The calculations covered 6 crystals that contain cadmium. They were done in Quantum ESPRESSO 7.5 with PBEsol. The table records the Debye temperature, longitudinal speed of sound, mean nearest-neighbour distance and entropy at 298 K for each.

\begin{tabular}{lrrrrr}
\hline
crystal & structure & elastic Debye temperature (K) & longitudinal speed of sound (km/s) & mean nearest-neighbour distance (Å) & entropy at 298 K (J/(K·mol of atoms)) \\
\hline
CdCN2 & R-3m & 319.4 & 5.189 & 1.5164 & 21 \\
ZnCdSe2 & P3m1 & 215.0 & 3.863 & 2.4924 & 40 \\
CdCl2 & Pnnm & 207.5 & 3.517 & 2.5971 & 40 \\
ZnCdTeSe & Pmm2 & 200.8 & 3.674 & 2.5625 & 42 \\
CdSe & zinc blende & 182.2 & 3.594 & 2.6370 & 43 \\
Cd2TeSe & Cm & 165.8 & 3.347 & 2.6879 & 46 \\
\hline
\end{tabular}

A higher longitudinal speed of sound generally went with a smaller mean nearest-neighbour distance. This was a tendency, not a strict rule. Compare CdSe with CdCl2. The longitudinal speed of sound of CdSe was 3.594 km/s, that of CdCl2 was 3.517 km/s. The mean nearest-neighbour distance came to 2.6370 Å and 2.5971 Å. So the mean nearest-neighbour distance of CdSe was larger, against the tendency.